A table of 17 point defects in crystals that contain titanium is given below, with the gap between filled and empty levels and maximum atomic spin moment of each. These quantities were computed with PBE, and VASP was used for the calculations.

| crystal | crystal structure | defect | gap between filled and empty levels (eV) | max. spin moment of an atom (μB) |
|---|---|---|---|---|
| Li2TiCoO4 | C2/m | 12.5% Ni | 0.000 | 2.46 |
| TiVO3 | R3c | Hf-doped, cell of 40 atoms | 0.335 | 1.86 |
| Hf2TiVO8 | P2/m | O vacancy (next to 1 Hf and 2 V), cell of 23 atoms | 0.000 | 1.61 |
| TiTa2NiO8 | Imm2 | W-doped, cell of 36 atoms | 0.000 | 1.44 |
| TiVP4O14 | P1 | O interstitial, cell of 41 atoms | 0.108 | 0.96 |
| Li2TiWO6 | R3 | Li-on-Ti antisite, cell of 40 atoms | 0.297 | 0.60 |
| HfTiO4 | Cm | 4.17% N | 0.639 | 0.52 |
| BaTiO3 | Amm2 | N-doped, cell of 30 atoms | 0.768 | 0.49 |
| Ba2ZrTiO6 | Fm-3m | 8.33% N | 0.000 | 0.47 |
| TiSi2O6 | C2 | 4.17% P | 1.110 | 0.35 |
| TiSiC2 | P6_3mc | 25% Bi | 0.000 | 0.34 |
| HfTiSi2O8 | Cmmm | F interstitial, cell of 25 atoms | 0.194 | 0.32 |
| TiO2 | Pbcn | F-doped, cell of 24 atoms | 0.000 | 0.28 |
| PbTiO3 | Cmm2 | P-doped, −2.4% biaxial strain in the (110) plane, cell of 40 atoms | 0.260 | 0.27 |
| SrTiO3 | P4mm | Bi-doped, cell of 30 atoms | 0.050 | 0.20 |
| Sr2TiSnO6 | I4/m | Bi-doped, cell of 40 atoms | 0.067 | 0.19 |
| NaTiCu3Se4 | P-43m | Cd-doped, cell of 36 atoms | 0.082 | 0.15 |

Of all crystals in the table, Li2TiCoO4 with 12.5% Ni has the largest maximum atomic spin moment, 2.46 μB, while Cd-doped NaTiCu3Se4 has the smallest maximum atomic spin moment, 0.15 μB. A clear link between gap between filled and empty levels and maximum atomic spin moment is not apparent in this set of crystals. The table can be split into the 3 crystals that contain vanadium and the rest. The mean maximum atomic spin moment is 1.48 μB for the first group and 0.58 μB for the second.